Formation energy, density and mean nearest-neighbour distance of crystals of space group P4/mcc

This table covers 7 crystals of space group P4/mcc. Its columns give the formation energy, density and mean nearest-neighbour distance, computed with PBE using CP2K.

| crystal | formation energy (eV/atom) | density (g/cm³) | mean nearest-neighbour distance (Å) |
|---|---|---|---|
| Sr2ZrTiO6 | -3.20 | 5.099 | 2.1382 |
| Sr2TiRuO6 | -2.48 | 5.644 | 2.1194 |
| SbTe4 | 0.09 | 6.067 | 2.9583 |
| Sr2TiIrO6 | -2.39 | 6.835 | 2.1146 |
| TaTe4 | -0.22 | 7.384 | 2.9117 |
| Nb4CoP | -0.43 | 8.073 | 2.5722 |
| CoW4P | -0.10 | 16.224 | 2.4938 |

In the table, SbTe4 has the largest mean nearest-neighbour distance. That value is 2.9583 Å. At the other end sits Sr2TiIrO6, with 2.1146 Å. Put the formation energy next to the mean nearest-neighbour distance. Where the formation energy is higher, the mean nearest-neighbour distance is mostly larger as well. Compare Sr2TiIrO6 with Sr2ZrTiO6. The formation energy is -2.39 eV/atom for Sr2TiIrO6 and -3.20 eV/atom for Sr2ZrTiO6. The mean nearest-neighbour distance is 2.1146 Å for Sr2TiIrO6 and 2.1382 Å for Sr2ZrTiO6. So here the trend breaks, since the mean nearest-neighbour distance of Sr2TiIrO6 is smaller.